For 9 point defects in crystals that contain chlorine, the outward shift of the neighbours, maximum shift of a host atom and defect formation energy were computed at the PET-OMat-S level in UPET and are listed here.

```
crystal	crystal structure	defect	mean outward shift of neighbours (Å)	max. shift of a host atom (Å)	defect formation energy (eV)
Ca2AsCl	P3m1	Cl-on-As antisite, +1.5% biaxial strain in the (0001) plane, cell of 36 atoms	0.09	0.24	-0.22
Li6BrClO2	P4/mmm	Br vacancy, cell of 39 atoms	0.03	0.07	3.91
ScCu2N2Cl	P-6m2	N vacancy, cell of 23 atoms	0.22	1.28	-1.29
Cs2BrCl	P4/mmm	Cl-on-Br antisite, cell of 32 atoms	-0.05	0.05	-0.41
ThCl4	I4_1/amd	Th vacancy, cell of 29 atoms	0.28	0.60	-0.04
YClO	P4/nmm	Cl vacancy, cell of 23 atoms	-0.05	0.23	3.92
K2PdCl4	P4/mmm	Pd vacancy, +0.75% biaxial strain in the (001) plane, cell of 27 atoms	0.19	0.19	3.21
La2CCl	R-3m	Cl vacancy, cell of 27 atoms	-0.01	0.03	4.34
MgCl2	P4_2/mnm	Mg vacancy, −1% biaxial strain in the (001) plane, cell of 23 atoms	0.07	0.11	7.67
```

In most cases, the crystals with the larger maximum shift of a host atom also showed the larger outward shift of the neighbours. The Cl vacancy in YClO and the Br vacancy in Li6BrClO2 went against the tendency. The maximum shift of a host atom was larger for the Cl vacancy in YClO (0.23 Å) than for the Br vacancy in Li6BrClO2 (0.07 Å), while the outward shift of the neighbours of the Cl vacancy in YClO (−0.05 Å) was smaller than that of the Br vacancy in Li6BrClO2 (0.03 Å).